For 7 crystals of the Cu3Au type, the Poisson's ratio and maximum atomic spin moment given below were calculated with PBEsol using Quantum ESPRESSO 7.5.

```
crystal  Poisson's ratio  max. spin moment of an atom (μB)
ZrCo3             0.3272                              1.02
AuRh3             0.3291                              0.11
NiIr3             0.2809                              0.69
Ni3Pd             0.3107                              0.74
Fe3Pt             0.3725                              2.68
Ni3Pt             0.3082                              0.75
ZnNi3             0.3324                              0.45
```

No clear link between Poisson's ratio and maximum atomic spin moment can be seen in these values. A mean Poisson's ratio of 0.3080 holds for the 4 crystals that contain nickel, against 0.3429 for the rest. The Poisson's ratio ranges from 0.2809 for NiIr3 to 0.3725 for Fe3Pt.